# Films with (001) faces that contain oxygen: mean nearest-neighbour distance and surface energy

Listed here are 20 films with (001) faces that contain oxygen together with their mean nearest-neighbour distance and surface energy, each obtained from a PET-OMat-S calculation in UPET.

| crystal | crystal structure | film | mean nearest-neighbour distance (Å) | surface energy (J/m²) |
|---|---|---|---|---|
| Li2CO3(001) | C2/c | 5.8 Å | 1.49 | 0.2 |
| ZnP2O6(001) | C2/c | 4.7 Å | 1.57 | 0.8 |
| Al2O3(001) | C2/m | 22.0 Å | 1.79 | 1.5 |
| BiVO4(001) | I4_1/a | 5.8 Å | 1.84 | 0.3 |
| HfVO4(001) | P2_1/c | 5.1 Å | 1.86 | 1.0 |
| TiO2(001) | C2/m | 6.3 Å | 1.87 | 0.4 |
| Ta2CoO6(001) | P4_2/mnm | 4.5 Å | 1.88 | 2.5 |
| NbAlO4(001) | C2/m | 18.5 Å | 1.88 | 0.7 |
| GeO2(001) | I4_1/amd | 13.7 Å | 1.90 | 1.7 |
| GaInO3(001) | C2/m | 5.9 Å | 1.91 | 1.1 |
| IrO2(001) | rutile | 6.3 Å | 1.92 | 2.2 |
| TaNO(001) | P2_1/c | 5.1 Å | 1.93 | 1.5 |
| WPbO4(001) | I4_1/a | 6.1 Å | 1.94 | 0.2 |
| ZrHfO4(001) | P2_1/c | 5.4 Å | 1.97 | 1.2 |
| In2WO6(001) | P4_2/mnm | 4.8 Å | 1.99 | 1.3 |
| ScInO3(001) | C2/m | 19.9 Å | 2.09 | 0.7 |
| Na4IrO4(001) | I4/m | 4.8 Å | 2.09 | 0.4 |
| Sr2VO4(001) | I4/mmm | 12.6 Å | 2.12 | 0.6 |
| ZnO(001) | rock salt | 10.7 Å | 2.16 | 0.6 |
| Ba2CuO3(001) | Immm | 6.5 Å | 2.22 | 0.4 |

No clear connection between the surface energy and the mean nearest-neighbour distance can be seen among these crystals.